I computed the minimum direct gap and mean nearest-neighbour distance for 8 crystals that contain boron with AM05, using Quantum ESPRESSO, and collect the results in the following table.

| crystal | structure | minimum direct gap (eV) | mean nearest-neighbour distance (Å) |
|---|---|---|---|
| BN | zinc blende | 8.85 | 1.560 |
| BN | wurtzite | 8.25 | 1.559 |
| BP | zinc blende | 3.34 | 1.959 |
| BP | wurtzite | 2.67 | 1.950 |
| B3PN2 | I-4m2 | 1.43 | 1.668 |
| GaB2P3 | Imm2 | 0.65 | 2.028 |
| In2BP3 | I-4m2 | 0.28 | 2.307 |
| GaInBP3 | P3m1 | 0.19 | 2.200 |

The mean nearest-neighbour distance is largest for In2BP3, with 2.307 Å, and smallest for BN (wurtzite), with 1.559 Å. The minimum direct gap and the mean nearest-neighbour distance tend to move in opposite directions: where the minimum direct gap is larger, the mean nearest-neighbour distance is mostly smaller. I note an exception in BP (zinc blende) and B3PN2: BP (zinc blende) has the larger minimum direct gap (3.34 eV, against 1.43 eV for B3PN2), while its mean nearest-neighbour distance of 1.959 Å is larger than the 1.668 Å of B3PN2.